The unnamed code was used with r2SCAN to calculate the electron–phonon coupling constant, electron mean free path at 300 K and volume per atom of the 18 crystals that contain indium tabulated below. The mean atomic mass is not a calculated result. It follows directly from the chemical formula.

| crystal | structure | electron–phonon coupling λ | electron mean free path at 300 K (nm) | volume per atom (Å³) | mean atomic mass (u) |
|---|---|---|---|---|---|
| ZnIn2 | fluorite | 0.57 | 11.3 | 23.32 | 98.34 |
| Hf2InN | P6_3/mmc | 0.37 | 7.6 | 16.73 | 121.45 |
| InPd5 | R32 | 0.15 | 16.1 | 15.63 | 107.82 |
| Y3InO | Pm-3m | 0.41 | 5.3 | 21.73 | 79.51 |
| InNi6Sn | P-6m2 | 0.15 | 13.5 | 12.56 | 73.21 |
| MgTi4InC2 | P-6m2 | 0.20 | 10.3 | 15.25 | 44.33 |
| InNiSb | half-Heusler | 0.24 | 13.3 | 20.03 | 98.42 |
| In4NiAu | P4/mmm | 0.30 | 17.1 | 21.49 | 119.16 |
| InAg3 | P-3m1 | 0.35 | 17.7 | 18.89 | 109.61 |
| Sc3InO | Pm-3m | 0.34 | 4.7 | 17.43 | 53.14 |
| InPt7 | Fm-3m | 0.44 | 4.9 | 15.71 | 185.05 |
| InAg2Au | P-3m1 | 0.42 | 13.3 | 18.91 | 131.88 |
| InCu5 | R32 | 0.25 | 21.0 | 13.04 | 72.09 |
| In2Pd | P4/mmm | 0.44 | 10.4 | 21.28 | 112.02 |
| Ti3InN2 | P6_3/mmc | 0.69 | 2.5 | 12.67 | 47.74 |
| In3Rh2 | P-3m1 | 0.43 | 7.6 | 19.17 | 110.06 |
| LiInSn | half-Heusler | 1.12 | 4.6 | 22.80 | 80.16 |
| Sc3InB | Pm-3m | 0.64 | 2.8 | 20.52 | 52.10 |

In most cases, the entries with a longer electron mean free path at 300 K are those with a smaller electron–phonon coupling constant. ZnIn2 and Sc3InO go against this tendency. The electron mean free path at 300 K of ZnIn2 is longer (11.3 nm compared with 4.7 nm), but its electron–phonon coupling constant, at 0.57, is larger than the 0.34 of Sc3InO. Of the crystals in the table, 3 contain nickel. Their mean electron–phonon coupling constant is 0.23, whereas the others average 0.45.